Minimum direct gaps of crystals that contain silicon

Listed here are 10 crystals that contain silicon together with their minimum direct gaps. The values were computed with LDA in GPAW. The crystal structures had been relaxed beforehand with a different method, r2SCAN. Unlike the other columns, the mean atomic mass was not calculated but derived from the formula.

```
crystal	structure	mean atomic mass (u)	minimum direct gap (eV)
SiO2	Cc	20	5.53
LuYSi2O7	C2/m	39	4.58
HfSiGeO6	P2	42	4.46
TiSiO4	Pmc2_1	23	3.56
SiC2	P3m1	17	3.14
Si2Ge3SnN8	Pm	36	2.31
Mg2SiSnO6	Cm	29	2.26
SiGe	zinc blende	50	1.47
TiSi5C6	P3m1	22	1.44
CrSi2	P6_222	36	0.49
```

No clear connection between the minimum direct gap and the mean atomic mass is apparent in these data. Among these crystals the minimum direct gap is largest for SiO2 (5.53 eV) and smallest for CrSi2 (0.49 eV). Of the crystals listed, 5 contain oxygen. Their mean minimum direct gap is 4.08 eV, while that of the others is 1.77 eV.